**Crystals of space group P-1: calculated band gap on the k-point mesh and maximum atomic spin moment**

This table collects calculated band gap on the k-point mesh and maximum atomic spin moment for 15 crystals of space group P-1, obtained with r2SCAN in VASP 6.6.1. Structure relaxation had been done separately with PBE+U. Gaps under 0.1 eV are given as zero.

```
crystal     gap on the k-point mesh (eV)  max. spin moment of an atom (μB)
TiNiBiO5                             0.4                               1.0
Rb4NiSi2O7                           1.0                               1.6
Ni2B2O5                              2.5                               1.7
V2CuO4                               0.0                               1.7
Na2CoMo2O8                           1.5                               2.7
Na4CoP2O8                            1.8                               2.7
Li2FeAs2O7                           0.7                               3.6
K3Mn2NiO6                            0.9                               3.6
Fe2CuSb2O8                           0.0                               3.7
Li3TiFe4O8                           0.0                               3.9
Fe3Ag2TeO8                           0.0                               4.0
Li3Cr3FeO8                           0.0                               4.1
Fe4SiO8                              1.4                               4.1
Li3Mn4FeO8                           0.0                               4.3
NaLiFeF5                             2.4                               4.3
```

For the 8 crystals that contain iron, the mean maximum atomic spin moment is 4.0 μB, against 2.1 μB for the rest. In this set, the maximum atomic spin moment does not follow the band gap on the k-point mesh in any clear way.